Recorded below are the formation energy, density of states near the Fermi level and mean nearest-neighbour distance of 12 crystals that contain zirconium. Every value was calculated with PBE using the unnamed code.

\begin{tabular}{lrrr}
\hline
crystal & formation energy (eV/atom) & DOS within 0.2 eV of the Fermi level (states/eV per atom) & mean nearest-neighbour distance (Å) \\
\hline
ZrNbPb2O6 (Fm-3m) & -2.1885 & 0.405 & 2.21 \\
Zr3Hf2N5 (R-3m) & -1.7072 & 0.326 & 2.28 \\
ZrHfTiN3 (Imm2) & -1.6700 & 0.396 & 2.21 \\
ZrHf3CN3 (Amm2) & -1.5495 & 0.281 & 2.27 \\
ZrHfCrN3 (I4mm) & -1.2600 & 0.338 & 2.13 \\
ZrTaN2 (P-3m1) & -1.0987 & 0.435 & 2.25 \\
ZrTiInN (P-6m2) & -1.0511 & 0.515 & 2.40 \\
ZrNb2Mo2N5 (Imm2) & -0.7688 & 0.417 & 2.16 \\
Zr2Pt3Ir3B2 (P4mm) & -0.6304 & 0.407 & 2.23 \\
ZrNb2Ru2N5 (Imm2) & -0.4924 & 0.524 & 2.16 \\
Zr2HfNbSi4 (Pmmm) & -0.4778 & 0.496 & 2.68 \\
ScZr2V (Pmm2) & 0.2072 & 1.182 & 3.01 \\
\hline
\end{tabular}

The highest formation energy belongs to ScZr2V (0.2072 eV/atom) and the lowest to ZrNbPb2O6 (-2.1885 eV/atom). On the whole, the formation energy is higher where the density of states near the Fermi level is higher. An exception is ZrNbPb2O6: its density of states near the Fermi level is higher than that of ZrHf3CN3 (0.405 states/eV per atom against 0.281 states/eV per atom), yet its formation energy is lower (-2.1885 eV/atom against -1.5495 eV/atom). ZrNbPb2O6 and Zr2Pt3Ir3B2 have almost the same density of states near the Fermi level (0.405 states/eV per atom and 0.407 states/eV per atom) but a clearly different formation energy (-2.1885 eV/atom and -0.6304 eV/atom).